# Crystals of four elements and their bulk modulus, density, maximum zone-centre phonon frequency without LO shift and Young's modulus

Here we have 15 crystals of four elements, and for each one the table lists the bulk modulus, density, maximum zone-centre phonon frequency without LO shift and Young's modulus, which we calculated with SevenNet-l3i5 in SevenNet. These calculations do not settle whether the crystals can be made. Some of them have only ever existed on paper.

| crystal | structure | bulk modulus (GPa) | density (g/cm³) | max. phonon at Γ, no LO shift (cm⁻¹) | Young's modulus (GPa) |
|---|---|---|---|---|---|
| Ba2HfMnO6 | P4/mmm | 150 | 7.3 | 667.3 | 235 |
| MgScGaO4 | R3m | 151 | 4.2 | 629.1 | 166 |
| MgZnSnO4 | Imma | 139 | 5.5 | 654.6 | 138 |
| LaRe2SiC | Cmcm | 201 | 11.0 | 767.0 | 136 |
| LiAuB2C2 | P-3m1 | 113 | 6.9 | 1091.2 | 129 |
| CoNiSiGe | P2_1/m | 168 | 7.1 | 368.2 | 120 |
| V2ZnP4O14 | P-1 | 61 | 3.3 | 1270.0 | 71 |
| Mg2ZrHfSi2 | P-3m1 | 80 | 5.7 | 326.4 | 63 |
| Mg2SnPI3 | P4/mmm | 43 | 4.6 | 217.1 | 63 |
| Si2Ge2PbC | Imm2 | 63 | 5.7 | 866.0 | 59 |
| GaCoCuSb | Pmc2_1 | 95 | 8.3 | 215.5 | 52 |
| Sc2GaInS6 | Cm | 39 | 3.5 | 385.8 | 51 |
| MgZn2CdS4 | Amm2 | 54 | 3.5 | 344.3 | 44 |
| CdAg2SnS4 | Ama2 | 50 | 4.7 | 326.6 | 36 |
| Na3CaYSe4 | P-43m | 32 | 3.0 | 240.9 | 30 |

For Young's modulus, the two ends are Ba2HfMnO6 at 235 GPa and Na3CaYSe4 at 30 GPa. So bulk modulus and Young's modulus tend to rise together, and a higher bulk modulus generally means a higher Young's modulus. Against the trend, LaRe2SiC has a higher bulk modulus than Ba2HfMnO6, 201 GPa against 150 GPa, and a Young's modulus that is lower, 136 GPa against 235 GPa.